Effective electron mass and band gap for crystals that contain rubidium

The values in the table are not measured but calculated: effective electron mass and band gap for 8 crystals that contain rubidium, obtained with PBEsol+D3 in SIESTA 5.4.2. These calculations start from structures that had already been relaxed with r2SCAN. Keep in mind that the mean atomic mass needs no calculation of this kind, since the formula alone fixes it.

```
crystal,structure,electron mass (mₑ),mean atomic mass (u),band gap (eV)
CsRbTl2Cl6,F-43m,0.286,84,0.89
RbKInAgCl6,F-43m,0.257,56,0.95
RbSn2Sb3O12,R-3,0.382,49,1.78
RbKNaInCl6,F-43m,0.414,48,2.98
RbKLiInCl6,F-43m,0.468,46,2.73
RbSn2As3O12,R-3,0.419,41,2.52
RbSn2P3O12,R-3,0.544,34,3.52
RbSn2N3O12,R-3,1.089,31,2.48
```

Here the band gap and the mean atomic mass tend to move in opposite directions. A case that runs against it is RbKNaInCl6, whose band gap of 2.98 eV exceeds the 2.48 eV of RbSn2N3O12, while its mean atomic mass of 48 u is higher than the value for RbSn2N3O12, 31 u. The band gap goes up and down along the group: RbSn2N3O12 2.48 eV, RbSn2P3O12 3.52 eV, RbSn2As3O12 2.52 eV, RbSn2Sb3O12 1.78 eV. Looking down the band gap column, the largest value belongs to RbSn2P3O12 (3.52 eV) and the smallest to CsRbTl2Cl6 (0.89 eV).